Below, the change in volume per atom, distance to the site's neighbours and maximum gap near the Fermi level are listed for 7 point defects in crystals that contain nitrogen. These values were obtained from calculations with r2SCAN in VASP 6.6.1.

\begin{tabular}{lrrrrr}
\hline
crystal & crystal structure & defect & change in volume (\%) & mean distance to neighbours (Å) & max. gap near the Fermi level (eV) \\
\hline
YSc6N7 & C2/m & 7.14\% S & 3.372 & 2.460 & 0.5 \\
Si3Ge2SnN8 & C2 & Ga-doped, cell of 28 atoms & 2.276 & 1.914 & 2.0 \\
Si3Ge3N8 & P-6 & C-doped, cell of 28 atoms & 1.525 & 1.823 & 1.3 \\
TaNbN2 & Imm2 & 20\% Zr & 1.128 & 2.281 & 0.6 \\
ScAlN2 & P3m1 & O-doped, cell of 36 atoms & -0.595 & 2.015 & 3.5 \\
Y3InN4 & R-3m & Zr-doped, cell of 32 atoms & -1.343 & 2.307 & 1.2 \\
YN & rock salt & 12.5\% Zr & -3.020 & 2.344 & 0.4 \\
\hline
\end{tabular}

The maximum gap near the Fermi level is largest for O-doped ScAlN2 (3.5 eV) and smallest for YN with 12.5% Zr (0.4 eV). The maximum gap near the Fermi level and the distance to the site's neighbours broadly run in opposite directions: the crystals with a larger maximum gap near the Fermi level mostly have a smaller distance to the site's neighbours. This does not hold for O-doped ScAlN2 and C-doped Si3Ge3N8. The maximum gap near the Fermi level of O-doped ScAlN2 is larger (3.5 eV against 1.3 eV), but its distance to the site's neighbours is larger, at 2.015 Å against 1.823 Å. A mean maximum gap near the Fermi level of 0.7 eV is found for the 3 crystals that contain yttrium, compared with 1.9 eV for the rest.